Energy above the bulk, mean nearest-neighbour distance, work function and layer spacing computed for sheets that contain niobium

The table lists the energy above the bulk, mean nearest-neighbour distance, work function and layer spacing of 9 sheets that contain niobium, calculated with PBE+D3(BJ) in VASP.

| crystal | form | energy above the bulk (J/m²) | mean nearest-neighbour distance (Å) | work function (eV) | layer spacing (Å) |
|---|---|---|---|---|---|
| NbBiCl | 3 layers | 0.487 | 2.6990 | 3.746 | 7.5260 |
| NbSn2Se6 | 2 layers | 0.402 | 2.6354 | 5.386 | 5.9912 |
| YNbSe4 | 2 layers | 0.516 | 2.6277 | 5.704 | 5.9403 |
| ScNbSe4 | 2 layers | 0.557 | 2.5975 | 5.617 | 5.9808 |
| Nb3Se2S4 | 2 layers | 0.577 | 2.4932 | 5.860 | 6.0861 |
| ScNbS4 | 2 layers | 0.510 | 2.4599 | 6.092 | 5.6098 |
| Nb5S8 | 2 layers | 0.651 | 2.4525 | 5.967 | 12.2002 |
| Nb3MoS8 | 2 layers | 0.598 | 2.4351 | 6.100 | 5.9056 |
| TaNbPdS6 | 2 layers | 0.542 | 2.4008 | 5.571 | 5.7344 |

The work function is largest for Nb3MoS8, at 6.100 eV, and smallest for NbBiCl, at 3.746 eV. There is a tendency for the work function to be larger when the energy above the bulk is higher. ScNbSe4 and ScNbS4 go against this tendency. ScNbSe4 has the higher energy above the bulk (0.557 J/m² against 0.510 J/m²), yet its work function is smaller: 5.617 eV against 6.092 eV. The mean work function is 5.918 eV among the 5 crystals that contain sulfur and 5.113 eV among the rest.